# Calculated longitudinal speed of sound, elastic constant C11 and Debye temperature of crystals that contain mercury

The longitudinal speed of sound, elastic constant C11 and Debye temperature were calculated for 14 crystals that contain mercury. The method is PBEsol. The program is Quantum ESPRESSO.

| crystal | structure | longitudinal speed of sound (km/s) | C11 (GPa) | elastic Debye temperature (K) |
|---|---|---|---|---|
| Zr3Hg | Pm-3n | 4.7 | 236.2 | 318.0 |
| Zn2HgS3 | I-4m2 | 4.4 | 114.0 | 260.4 |
| Cd3HgSeS3 | P3m1 | 3.7 | 81.2 | 190.4 |
| Cd3HgTeSe3 | P3m1 | 3.3 | 67.6 | 159.8 |
| BaHg | CsCl type | 2.5 | 46.5 | 144.2 |
| Hg2TeS | P-4m2 | 2.9 | 74.8 | 128.1 |
| Ag3Hg | Cu3Au type | 3.5 | 130.3 | 194.6 |
| HgTe | wurtzite | 2.8 | 61.6 | 133.6 |
| Ti3Hg | Pm-3n | 5.3 | 259.7 | 389.4 |
| MgCdHgS3 | P3m1 | 4.1 | 88.7 | 213.2 |
| Zn2HgS3 | P3m1 | 4.3 | 105.8 | 257.9 |
| HgTe | zinc blende | 2.8 | 52.5 | 136.2 |
| CsHgBr3 | cubic perovskite | 2.7 | 46.7 | 136.4 |
| MgHgSe2 | R3m | 3.4 | 75.4 | 173.9 |

The largest value of the elastic constant C11 is 259.7 GPa, for Ti3Hg. The smallest is 46.5 GPa, for BaHg. Crystals with a higher longitudinal speed of sound mostly have a higher elastic constant C11. Compare MgCdHgS3 and Ag3Hg. MgCdHgS3 has a higher longitudinal speed of sound, 4.1 km/s against 3.5 km/s. Yet its elastic constant C11 is lower, 88.7 GPa against 130.3 GPa.